Computed maximum atomic spin moments for crystals that contain hydrogen

The following 7 crystals that contain hydrogen are shown with maximum atomic spin moments. The calculations used PBEsol and were run in FLEUR MaX-R8.1. The mean atomic mass is fixed by the formula. It is not an output of the calculations.

```
crystal	structure	mean atomic mass (u)	max. spin moment of an atom (μB)
CoH3	ReO3 type	15.5	1.032
EuH2	fluorite	51.3	6.670
EuH2	Pnma	51.3	6.765
AlFe3H	Pm-3m	39.1	2.075
CoH	rock salt	30.0	1.186
EuH2	rutile	51.3	6.723
ZrFeH2	Cmmm	37.3	0.432
```

The maximum atomic spin moment ranges from 0.432 μB for ZrFeH2 to 6.765 μB for EuH2 (Pnma). Crystals with a larger maximum atomic spin moment mostly have a higher mean atomic mass too.

An exception is CoH3. It has a larger maximum atomic spin moment than ZrFeH2 (1.032 μB and 0.432 μB), yet a lower mean atomic mass (15.5 u and 37.3 u). The table can be split by whether the crystals contain europium. The 3 that do have a mean maximum atomic spin moment of 6.719 μB. The others have a mean of 1.181 μB.